## Crystals with the rutile structure, calculated band gaps

This page collects calculated band gaps for 8 crystals with the rutile structure. The calculations used LDA in VASP 6.6.1. Before these calculations, all structures had been relaxed with r2SCAN. The mean atomic mass is not a calculated result. It follows from the formula.

```
crystal	mean atomic mass (u)	band gap (eV)
SiO2	20.0	5.5
TiO2	26.6	1.8
GeO2	34.9	1.7
SnO2	50.2	1.0
RuO2	44.4	0.0
VS2	38.4	0.0
GeS2	45.6	0.0
TiS2	37.3	0.0
```

Crystals with a higher mean atomic mass mostly have a smaller band gap. An example against the trend: SnO2 has a mean atomic mass of 50.2 u, VS2 one of 38.4 u. The band gap of SnO2 is 1.0 eV, which is larger than 0.0 eV for VS2. With LDA, calculated band gaps usually come out below the measured values.